Bulk modulus, shear modulus and minimum optical phonon frequency of crystals that contain hafnium

Each row of the table is one of 12 crystals that contain hafnium. The columns hold bulk modulus, shear modulus and minimum optical phonon frequency. These were obtained from calculations with optB88-vdW in CP2K 2026.2.

| crystal | bulk modulus (GPa) | shear modulus (GPa) | min. optical phonon at Γ (cm⁻¹) |
|---|---|---|---|
| HfTe2 (CdI2 type) | 28 | 18.60 | 94 |
| Hf3Te5Se (R3) | 29 | 19.12 | 56 |
| HfSnSe4 (P-3m1) | 33 | 19.62 | 19 |
| HfPtSe2S2 (Pm) | 40 | 22.15 | 67 |
| Hf2SnS6 (C2/m) | 38 | 22.83 | 56 |
| HfSnS4 (P-3m1) | 39 | 24.68 | 23 |
| Hf3SeS5 (R3) | 41 | 27.72 | 46 |
| HfTiS4 (P-3m1) | 42 | 28.36 | -60 |
| HfSiGe (Fdd2) | 116 | 83.81 | 103 |
| HfGeN2 (R-3m) | 160 | 100.28 | -155 |
| HfVN2 (P-6m2) | 273 | 145.63 | 147 |
| ZrHfCN (P3m1) | 242 | 148.81 | 155 |

The minimum optical phonon frequency ranges from -155 cm⁻¹ for HfGeN2 to 155 cm⁻¹ for ZrHfCN. The minimum optical phonon frequency does not follow the bulk modulus in any clear way here. Read negative phonon frequencies as imaginary frequencies. Their presence shows that the structure is not stable in the form calculated.